## Crystals of space group Amm2 that contain nitrogen: calculated formation energy, mean nearest-neighbour distance and density

We computed the formation energy, mean nearest-neighbour distance and density of 11 crystals of space group Amm2 that contain nitrogen with PET-MAD-S 1.6 in UPET 0.3.1. The values are listed below. The mean atomic mass in the table is not a result of the calculations. It follows directly from the chemical formula.

```
crystal,formation energy (eV/atom),mean atomic mass (u),mean nearest-neighbour distance (Å),density (g/cm³)
AlB3P2N2,-0.2406,18.67,1.771,3.071
GaB3P2N2,-0.1108,24.01,1.783,3.829
InB3P2N2,0.0469,29.65,1.709,4.021
SrCa3Zn2N4,-0.8374,39.46,2.060,3.910
ZrTi7N4,-1.4548,40.19,2.069,5.226
SnH5CI3N2,-0.4170,45.37,1.702,3.529
Zr2HfTi2NbN6,-1.8009,52.80,2.163,7.894
Zr2HfTiNb2N6,-1.6782,56.55,2.190,8.349
Hf3Nb5N8,-1.4806,69.50,2.195,10.320
TiTa2CN2,-1.1166,74.97,2.059,10.918
Ba4Bi2PN,-0.8249,126.53,3.004,5.913
```

Looking down the table, one sees that the density mostly follows the mean atomic mass: crystals with a higher mean atomic mass usually have a higher density. The trend does not hold for SnH5CI3N2 and InB3P2N2. Although SnH5CI3N2 has the higher mean atomic mass of the two (45.37 u against 29.65 u), its density is lower than that of InB3P2N2 (3.529 g/cm³ against 4.021 g/cm³). The lower density of SnH5CI3N2 comes from the room its atoms take up: the volume per atom is 21.4 Å³, while that of InB3P2N2 is 12.2 Å³. As density is mean atomic mass over volume per atom, this outweighs the heavier atoms of SnH5CI3N2. For the 3 crystals that contain hafnium, the mean density comes to 8.854 g/cm³. The other crystals give a mean of 5.052 g/cm³. The series AlB3P2N2 3.071 g/cm³, GaB3P2N2 3.829 g/cm³, InB3P2N2 4.021 g/cm³ differs in a single element, taken from successive rows of one group, and the density grows steadily along it.